# Crystals of space group P4/mmm: effective hole mass, effective electron mass and density

The table lists the effective hole mass, effective electron mass and density of 9 crystals of space group P4/mmm, calculated with r2SCAN in VASP 6.6.1.

\begin{tabular}{lrrr}
\hline
crystal & hole mass (mₑ) & electron mass (mₑ) & density (g/cm³) \\
\hline
ZrSn2Pb3O9 & 1.66 & 0.36 & 8.7 \\
BaHfGa2O6 & 1.21 & 0.61 & 8.1 \\
LaYAl2O6 & 1.52 & 0.51 & 6.0 \\
KYSn2O6 & 1.62 & 0.25 & 5.9 \\
CsCdIBr2 & 0.72 & 0.16 & 4.8 \\
YScAl2N4 & 0.34 & 0.35 & 4.6 \\
Cs2YAgI6 & 0.43 & 0.55 & 4.5 \\
CsSnIBrCl & 0.05 & 0.10 & 4.0 \\
CsCaIBr2 & 1.20 & 0.65 & 3.8 \\
\hline
\end{tabular}

At the extremes of density stand ZrSn2Pb3O9 with 8.7 g/cm³ and CsCaIBr2 with 3.8 g/cm³. The density mostly rises with the effective hole mass: a larger effective hole mass tends to come with a higher density. CsCaIBr2 goes against this: its effective hole mass is larger than that of YScAl2N4 (1.20 mₑ against 0.34 mₑ), yet its density is lower (3.8 g/cm³ against 4.6 g/cm³). Mean density: 7.2 g/cm³ for the 4 crystals that contain oxygen, 4.3 g/cm³ for the rest. With effective hole mass 1.21 mₑ for BaHfGa2O6 and 1.20 mₑ for CsCaIBr2, the two are close, yet their densities differ clearly: 8.1 g/cm³ against 3.8 g/cm³.